Calculations with SCAN in VASP 6.6.1 were carried out for 11 crystals of two elements. The table gives the resulting Debye temperature and maximum zone-centre phonon frequency without LO shift. The mean atomic mass listed in the table is not a result of the calculations but follows directly from the chemical formula.

```
crystal    structure  elastic Debye temperature (K)  mean atomic mass (u)  max. phonon at Γ, no LO shift (cm⁻¹)
ZnO      zinc blende                          454.4                 40.69                                379.75
ZrN        rock salt                          668.3                 52.62                                486.76
HfRu       CsCl type                          368.6                139.78                                165.23
TaC        rock salt                          590.5                 96.48                                531.64
GaSb     zinc blende                          207.8                 95.74                                206.42
AlAs     zinc blende                          409.3                 50.95                                364.96
TaN        rock salt                          409.6                 97.48                                376.57
AlAs        wurtzite                          401.8                 50.95                                373.99
HfN        rock salt                          509.0                 96.25                                497.12
GaAs     zinc blende                          315.1                 72.32                                262.78
InAs     zinc blende                          236.2                 94.87                                207.52
```

At the two ends of the range in Debye temperature are GaSb, with 207.8 K, and ZrN, with 668.3 K. There is a general tendency for the Debye temperature to be higher in crystals with a higher maximum zone-centre phonon frequency without LO shift. One departure from the trend concerns InAs and HfRu. With a maximum zone-centre phonon frequency without LO shift of 207.52 cm⁻¹, InAs lies above HfRu at 165.23 cm⁻¹, but its Debye temperature, 236.2 K, is lower than that of HfRu, 368.6 K. Averaged over the 4 crystals that have the rock-salt structure, the Debye temperature is 544.4 K. For the others, the average is 341.9 K.